**Germanium vacancies in crystals that contain germanium: maximum shift of a host atom, outward shift of the neighbours and maximum gap near the Fermi level**

For 11 germanium vacancies in crystals that contain germanium, the maximum shift of a host atom, outward shift of the neighbours and maximum gap near the Fermi level given below were calculated with PBE using GPAW 26.7.0.

```
crystal     crystal structure                                                                             defect  max. shift of a host atom (Å)  mean outward shift of neighbours (Å)  max. gap near the Fermi level (eV)
Si2Ge3SnN8                 Pm                                         Ge vacancy (site 1 of 3), cell of 27 atoms                            0.3                                 -0.01                                1.03
GeS                         –                                                Ge vacancy, sheet, cell of 31 atoms                            0.4                                  0.14                                1.48
GeAsSe                      –                                  Ge vacancy (site 2 of 2), sheet, cell of 23 atoms                            2.1                                 -0.59                                0.75
Ge2SeS                      –                         Ge vacancy (next to 1 S and 2 Se), sheet, cell of 31 atoms                            0.3                                  0.18                                1.31
Si3Ge                      Cm                                         Ge vacancy (site 2 of 2), cell of 31 atoms                            0.9                                  0.17                                0.24
Ge4SnTe4S                  Cm                                        Ge vacancy (next to 3 Te), cell of 29 atoms                            0.5                                  0.06                                0.60
Ge3SnTe3Se                 P1  Ge vacancy (site 3 of 3), −1% biaxial strain in the (001) plane, cell of 31 atoms                            0.2                                  0.03                                0.24
Si3Ge3N8                 R-3m                                         Ge vacancy (6-fold site), cell of 27 atoms                            0.1                                  0.07                                1.36
GeO2                     Pa-3                                                       Ge vacancy, cell of 23 atoms                            0.2                                  0.15                                0.91
Ge2TeS                     Cm                                         Ge vacancy (6-fold site), cell of 35 atoms                            0.4                                  0.11                                0.74
Ge7Te4SeS2                 Cm                                         Ge vacancy (site 3 of 7), cell of 41 atoms                            0.3                                  0.30                                0.52
```

The largest outward shift of the neighbours, 0.30 Å, belongs to the Ge vacancy in Ge7Te4SeS2, the smallest, -0.59 Å, to the Ge vacancy in GeAsSe. The table shows no clear relation between maximum shift of a host atom and outward shift of the neighbours.